## Crystals of space group I-42m and their calculated mean nearest-neighbour distance, band gap and density

The table below lists the mean nearest-neighbour distance, band gap and density of 13 crystals of space group I-42m, all calculated with HSE06 in the unnamed code.

```
crystal	mean nearest-neighbour distance (Å)	band gap (eV)	density (g/cm³)
CdAu2GeTe4	2.6872	0.00	7.16
MgCu2GeTe4	2.6242	0.98	5.32
AlCu2AgTe4	2.5999	0.00	5.76
Ag2HgSnSe4	2.5981	0.43	6.23
CdCu2SiTe4	2.5915	1.32	5.71
Al4GeSb2Te	2.5518	1.60	4.08
CdCu2SnSe4	2.4896	0.71	5.64
Cu2HgSnSe4	2.4895	0.37	6.36
Mg2InCuS4	2.3991	2.47	3.33
CdCu2SnS4	2.3776	1.19	4.69
Mg2AlAgS4	2.3470	3.52	2.93
SrCu2SiS4	2.2988	2.62	3.84
AlCd2AgO4	1.9529	1.37	6.10
```

The mean nearest-neighbour distance tends to run against the band gap, being smaller for most crystals whose band gap is larger. A counterexample is MgCu2GeTe4, whose band gap (0.98 eV) is larger than that of Cu2HgSnSe4 (0.37 eV) but whose mean nearest-neighbour distance (2.6242 Å) is larger than the value for Cu2HgSnSe4 (2.4895 Å).

Al4GeSb2Te and CdCu2SnS4 also go against the tendency: Al4GeSb2Te has the larger band gap (1.60 eV against 1.19 eV), yet its mean nearest-neighbour distance is larger than that of CdCu2SnS4 (2.5518 Å against 2.3776 Å). Across the table, the mean nearest-neighbour distance ranges from 1.9529 Å for AlCd2AgO4 to 2.6872 Å for CdAu2GeTe4.

Some of these crystals exist only on paper, and calculations like these do not show which of them can be made.